The longitudinal speed of sound, elastic constant C44 and elastic constant C13 of crystals that contain tantalum

The table below collects the longitudinal speed of sound, elastic constant C44 and elastic constant C13 of 13 crystals that contain tantalum, all of them calculated with PET-MAD-S 1.6 in UPET.

| crystal | structure | longitudinal speed of sound (km/s) | C44 (GPa) | C13 (GPa) |
|---|---|---|---|---|
| TaV2CN2 | P3m1 | 7.9 | 192.0 | 112 |
| Sc2TaNbN4 | P-6m2 | 7.8 | 184.2 | 122 |
| Ta2VCN2 | P3m1 | 6.8 | 174.6 | 108 |
| TaSiC2 | R-3m | 6.7 | 111.3 | 122 |
| Ta3Al3C5 | P6_3/mmc | 6.5 | 175.8 | 118 |
| Ta5VN6 | P-6 | 6.1 | 172.3 | 111 |
| TaWSiC | P3m1 | 5.7 | 188.4 | 184 |
| LiTaO3 | R3c | 5.7 | 91.5 | 81 |
| Ta3MoC2 | P3m1 | 5.4 | 80.5 | 165 |
| TiTaAlRh | P4mm | 5.0 | 83.2 | 127 |
| TaSi4Ge4C | R3m | 5.0 | 35.6 | 69 |
| TaNb2Mo3 | P4/mmm | 4.8 | 54.8 | 100 |
| TaNb7 | I4/mmm | 3.7 | 9.2 | 94 |

A tendency can be seen between the two properties, in that a higher elastic constant C44 usually comes with a higher longitudinal speed of sound. The tendency does not hold everywhere. Compared with TaSiC2, TaWSiC has the higher elastic constant C44 (188.4 GPa against 111.3 GPa) but a longitudinal speed of sound that is lower, 5.7 km/s against 6.7 km/s. Among these crystals the longitudinal speed of sound is highest for TaV2CN2, at 7.9 km/s, and lowest for TaNb7, at 3.7 km/s. The 4 crystals that contain nitrogen have a mean longitudinal speed of sound of 7.2 km/s, whereas the others average 5.4 km/s. TaV2CN2, with an elastic constant C44 of 192.0 GPa, and TaWSiC, with 188.4 GPa, are hardly to be told apart by this measure, but their longitudinal speeds of sound, 7.9 km/s and 5.7 km/s, are clearly different.